## Maximum shift of a host atom and maximum gap near the Fermi level across oxygen interstitials

Each row is one of 18 oxygen interstitials, with its calculated maximum shift of a host atom and maximum gap near the Fermi level. The method was r2SCAN, and the program was the unnamed code.

| crystal | crystal structure | defect | max. shift of a host atom (Å) | max. gap near the Fermi level (eV) |
|---|---|---|---|---|
| KBe2BO3F2 | R32 | O interstitial, cell of 37 atoms | 0.5 | 4.7 |
| YScSi2O7 | C2 | O interstitial, cell of 34 atoms | 0.8 | 4.7 |
| SrMoO4 | I4_1/a | O interstitial, cell of 25 atoms | 0.6 | 3.5 |
| CsCaH3 | R-3m | O interstitial, −1% biaxial strain in the (111) plane, cell of 46 atoms | 1.0 | 3.5 |
| SnSiO4 | C222_1 | O interstitial, cell of 25 atoms | 1.0 | 3.1 |
| Ba2ZrTiO6 | Pmm2 | O interstitial, cell of 41 atoms | 0.7 | 2.9 |
| Ga2O3 | C2/m | O interstitial, cell of 31 atoms | 1.0 | 2.8 |
| MnCO3 | R-3c | O interstitial, cell of 41 atoms | 0.7 | 2.8 |
| SrN6 | Fddd | O interstitial, cell of 57 atoms | 0.8 | 2.6 |
| CsAgC2 | P4_2/mmc | O interstitial, cell of 33 atoms | 1.0 | 2.4 |
| SrTiO3 | I4/mcm | O interstitial, cell of 41 atoms | 0.7 | 2.3 |
| Zn5Cd2Se2S5 | R3m | O interstitial, cell of 43 atoms | 0.5 | 1.8 |
| BaS2 | C2/c | O interstitial, cell of 25 atoms | 0.3 | 1.7 |
| Li2PdO2 | Immm | O interstitial, cell of 46 atoms | 0.3 | 1.0 |
| TiPtGe | R3m | O interstitial, −0.5% biaxial strain in the (111) plane, cell of 25 atoms | 0.5 | 0.8 |
| NaSb | P2_1/c | O interstitial, cell of 33 atoms | 0.6 | 0.8 |
| CdO | P4_2/mnm | O interstitial, cell of 33 atoms | 0.9 | 0.4 |
| Cd6SnO8 | Fm-3m | O interstitial, cell of 31 atoms | 1.1 | 0.3 |

Maximum shift of a host atom and maximum gap near the Fermi level show no clear relation in this table.